Calculated mean nearest-neighbour distances for crystals of space group Cm

For 11 crystals of space group Cm, the table reports the mean nearest-neighbour distances. These are calculated values: GPAW was used with PBEsol throughout. The mean atomic mass needs no calculation. It is given by the formula of each crystal.

| crystal | mean nearest-neighbour distance (Å) | mean atomic mass (u) |
|---|---|---|
| Al3InB2N6 | 1.67 | 25.12 |
| SiGe4SnC6 | 1.96 | 42.45 |
| Si3Ge2SnC2 | 2.07 | 46.53 |
| Zr3W3C5 | 2.12 | 80.48 |
| AlGa2InS6 | 2.33 | 47.36 |
| Si3Ge | 2.37 | 39.22 |
| Ca2Si2AsP2Br3 | 2.49 | 51.29 |
| Al2GaIn2As5 | 2.49 | 72.79 |
| Na2TiZnSe3S | 2.49 | 53.52 |
| Ga3SbTe3Se3 | 2.56 | 95.06 |
| Ba3CdSiGe4 | 2.82 | 93.67 |

Of all crystals in the table, Ba3CdSiGe4 has the largest mean nearest-neighbour distance (2.82 Å) and Al3InB2N6 the smallest (1.67 Å). Crystals with a higher mean atomic mass mostly have a larger mean nearest-neighbour distance as well, though not in every case. Zr3W3C5 and Ca2Si2AsP2Br3 go against this tendency. The mean atomic mass of Zr3W3C5 (80.48 u) is higher than that of Ca2Si2AsP2Br3 (51.29 u), yet its mean nearest-neighbour distance (2.12 Å) is smaller than the mean nearest-neighbour distance of Ca2Si2AsP2Br3 (2.49 Å). The same kind of exception appears for Si3Ge2SnC2 and Si3Ge. Although Si3Ge2SnC2 has the higher mean atomic mass, with 46.53 u against 39.22 u, the mean nearest-neighbour distance of Si3Ge2SnC2 is smaller, at 2.07 Å compared with 2.37 Å for Si3Ge.